### Calculated minimum optical phonon frequency, transverse speed of sound and mean nearest-neighbour distance of crystals of space group C2/m that contain nitrogen

For 9 crystals of space group C2/m that contain nitrogen we calculated the minimum optical phonon frequency, transverse speed of sound and mean nearest-neighbour distance with PET-OMAD-S in UPET 0.3.1. The values are set out in the following table.

```
crystal,min. optical phonon at Γ (cm⁻¹),transverse speed of sound (km/s),mean nearest-neighbour distance (Å)
HfTiN2,126.0,3.9,2.15
Sc4GaN5,113.4,5.3,2.20
Sc4AlN5,192.8,6.0,2.17
Sc4InN5,129.9,5.0,2.21
Hf3Ta2N5,70.8,2.9,2.20
Sc2AlInN4,158.5,4.7,2.16
Y3Sc4N7,144.4,5.1,2.27
Hf4Ti3N7,110.5,3.8,2.15
Mg2HgC3N6,76.8,2.6,1.49
```

Crystals whose transverse speed of sound is higher mostly show a higher minimum optical phonon frequency as well. This does not hold for every pair. Sc4GaN5 has the higher transverse speed of sound (5.3 km/s against 4.7 km/s for Sc2AlInN4), yet its minimum optical phonon frequency is lower: 113.4 cm⁻¹ against 158.5 cm⁻¹. Averaged over the 5 crystals that contain scandium, the minimum optical phonon frequency is 147.8 cm⁻¹. For the others the mean is 96.0 cm⁻¹.